For 19 crystals of two elements, the density of states near the Fermi level, Fermi velocity, density and volume per atom were calculated with PBE in SIESTA and are given in the table.

| crystal | structure | DOS within 0.2 eV of the Fermi level (states/eV per atom) | mean Fermi velocity (×10⁵ m/s) | density (g/cm³) | volume per atom (Å³) |
|---|---|---|---|---|---|
| VO2 | fluorite | 0.7 | 1.43 | 5.109 | 8.98 |
| InIr | CsCl type | 0.6 | 3.14 | 14.723 | 17.31 |
| Ti2Ag | I4/mmm | 0.7 | 3.33 | 6.472 | 17.41 |
| TaAl3 | I4/mmm | 0.2 | 3.44 | 6.801 | 15.99 |
| CrC | WC type | 0.3 | 3.67 | 6.405 | 8.30 |
| TiMo | P4/mmm | 1.3 | 3.86 | 7.279 | 16.41 |
| CoCu2 | CdI2 type | 0.8 | 4.03 | 8.908 | 11.56 |
| Fe2Co | Fmmm | 0.6 | 4.18 | 8.098 | 11.66 |
| PtIr3 | P2/m | 1.3 | 4.60 | 21.186 | 15.12 |
| Li3As | Cu3Au type | 0.5 | 4.76 | 2.523 | 15.75 |
| HfMo | Cmmm | 1.1 | 5.33 | 12.360 | 18.44 |
| RuMo | R-3m | 1.1 | 5.52 | 10.991 | 14.88 |
| HfPt | CsCl type | 0.8 | 6.08 | 16.765 | 18.50 |
| NbW3 | Fm-3m | 0.4 | 7.62 | 16.150 | 16.56 |
| NbW2 | Fmmm | 0.5 | 7.92 | 15.215 | 16.76 |
| Mg3Al | Cu3Au type | 0.4 | 10.27 | 1.956 | 21.21 |
| MgAu | NiAs type | 0.3 | 10.43 | 8.491 | 21.64 |
| MgAg | CsCl type | 0.3 | 12.95 | 5.888 | 18.64 |
| MgCd | Fd-3m | 0.4 | 13.22 | 5.337 | 21.27 |

Where the volume per atom is larger, the Fermi velocity is usually higher too. An exception is Ti2Ag: its volume per atom is larger than that of RuMo (17.41 Å³ against 14.88 Å³), yet its Fermi velocity is lower (3.33 ×10⁵ m/s against 5.52 ×10⁵ m/s). MgAu has the largest volume per atom of the table, 21.64 Å³, and CrC the smallest, 8.30 Å³. Crystals that contain magnesium, 4 in number, have a mean volume per atom of 20.69 Å³. For the others the mean is 14.91 Å³. A similar volume per atom does not imply a similar Fermi velocity: HfMo and MgAg have 18.44 Å³ and 18.64 Å³ but 5.33 ×10⁵ m/s and 12.95 ×10⁵ m/s.